Mean nearest-neighbour distance and maximum atomic spin moment for a set of films that contain iron

Calculations with the unnamed plane-wave code at the PBEsol level furnish the mean nearest-neighbour distance and maximum atomic spin moment of the 15 films that contain iron collected in the following table.

| crystal | crystal structure | film | mean nearest-neighbour distance (Å) | max. spin moment of an atom (μB) |
|---|---|---|---|---|
| FeSbTe(001) | P2_1/c | 17.6 Å | 2.472 | 1.320 |
| AlGa2Fe4(001) | – | 10 Å, Ga at the surface | 2.461 | 2.167 |
| CrFe2(10-10) | P-3m1 | 10.3 Å | 2.361 | 2.264 |
| RbFe2Bi2(101) | I4/mmm | 3.5 Å | 2.688 | 2.390 |
| MnFeB2(100) | Pmn2_1 | 7.4 Å | 1.923 | 2.477 |
| Mn5Fe3Ru2B10(100) | – | 7 Å, Ru at the surface | 1.941 | 2.519 |
| Fe3Co5Ni5Ru2(010) | – | 9 Å, Ru at the surface | 2.430 | 2.597 |
| Fe2Co(010) | Fmmm | 6.0 Å | 2.391 | 2.684 |
| Al2Fe3Co5(110) | – | 10 Å, Al at the surface | 2.374 | 2.733 |
| Fe3Pt(111) | Cu3Au type | 6.4 Å | 2.577 | 2.817 |
| FeCo2Ni4(11-20) | R-3m | 3.7 Å | 2.319 | 2.825 |
| Fe2Ni(010) | Immm | 5.1 Å | 2.443 | 2.830 |
| MnFeCoSi(110) | – | 8 Å, Fe at the surface | 2.349 | 2.848 |
| FeCo2Pt(110) | Pmmm | 6.3 Å | 2.455 | 2.856 |
| Mn2Fe3Co5Ni5(010) | – | 9 Å, Mn at the surface | 2.428 | 3.182 |

The extremes of mean nearest-neighbour distance are found in RbFe2Bi2(101) (2.688 Å) and MnFeB2(100) (1.923 Å). No evident connection between the mean nearest-neighbour distance and the maximum atomic spin moment emerges from these values.